For 9 crystals that contain aluminium, the table reports the density, volume per atom and band gap as calculated with LDA in CP2K.

```
crystal           density (g/cm³)  volume per atom (Å³)  band gap (eV)
Al4Sb3P (Cmmm)               5.28                19.829           0.00
Al2TlPC (P4mm)               5.31                18.830           0.00
YAlN2 (C2/m)                 5.27                11.337           0.67
ZnAlAsSe (R3m)               4.64                22.046           1.38
Al5InSb6 (C222)              4.65                29.182           1.11
Al2Ga3Sb5 (R3m)              5.17                28.026           0.37
Al2In3As3N2 (Cm)             5.61                19.262           0.00
AlGa4P5 (I-4m2)              3.87                19.777           1.41
Al4Ag (I4/m)                 4.51                15.890           0.00
```

A larger band gap generally goes along with a lower density in this table, although the trend is not strict. One exception involves YAlN2 and Al4Ag. The band gap of YAlN2 (0.67 eV) exceeds that of Al4Ag (0.00 eV), while its density (5.27 g/cm³) is higher than that of Al4Ag (4.51 g/cm³).

Volumes from LDA tend to come out slightly smaller than measured ones, which makes the densities slightly too high.